For 6 crystals of the CsCl type that contain molybdenum, lattice parameter a, Poisson's ratio and density were computed using MACE-MPA-0 in MACE 0.3.16, and the results are collected below.

```
crystal  a (Å)  Poisson's ratio  density (g/cm³)
WMo       3.16           0.3219             14.7
TaMo      3.23           0.3697             13.6
MoSb      3.31           0.2898             10.0
FeMo      2.99           0.4149              9.4
NbMo      3.23           0.3726              9.3
TiMo      3.17           0.4565              7.5
```

The Poisson's ratio ranges from 0.2898 for MoSb to 0.4565 for TiMo. Broadly, where the Poisson's ratio is higher, the density is lower. Compare WMo with MoSb. The Poisson's ratio of WMo is 0.3219, that of MoSb 0.2898, and yet the density of WMo (14.7 g/cm³) is higher than that of MoSb (10.0 g/cm³). The Poisson's ratio hardly separates TaMo (0.3697) from NbMo (0.3726), yet the density does: 13.6 g/cm³ against 9.3 g/cm³.